We used the unnamed code with HSE06 to calculate the density of states near the Fermi level and work function of 8 films that contain nickel, and the table summarizes what came out. Before the calculations, the structures were relaxed with a different method, r2SCAN.

```
crystal            crystal structure   film  DOS within 0.2 eV of the Fermi level (states/eV per atom)  work function (eV)
Ni2PtRu3(100)                   Pmma  5.6 Å                                                       0.94               4.806
Al4CoNiRu2(100)               I4/mmm  4.2 Å                                                       0.54               4.789
Ni3Sn(10-10)                P6_3/mmc  9.1 Å                                                       0.47               4.414
NiCuAgSn(010)                 P2_1/m  4.3 Å                                                       0.44               4.306
NiPdGe2(010)                  P2_1/m  3.5 Å                                                       0.36               5.085
ZnBe6Ni(11-20)                  R-3m  5.5 Å                                                       0.29               5.038
Al6NiCuPt2(11-20)               P3m1  8.3 Å                                                       0.29               4.839
NiSi2(311)                  fluorite  9.8 Å                                                       0.22               5.106
```

At one end of the range sits Ni2PtRu3(100), whose density of states near the Fermi level is 0.94 states/eV per atom, and at the other end sits NiSi2(311), with 0.22 states/eV per atom. On the whole, crystals with a higher density of states near the Fermi level tend to have a smaller work function, although the trend is not without exceptions. Ni2PtRu3(100) and NiCuAgSn(010) run against this tendency. Although the density of states near the Fermi level of Ni2PtRu3(100) is higher, 0.94 states/eV per atom as against 0.44 states/eV per atom, its work function (4.806 eV) is larger than that of NiCuAgSn(010) (4.306 eV).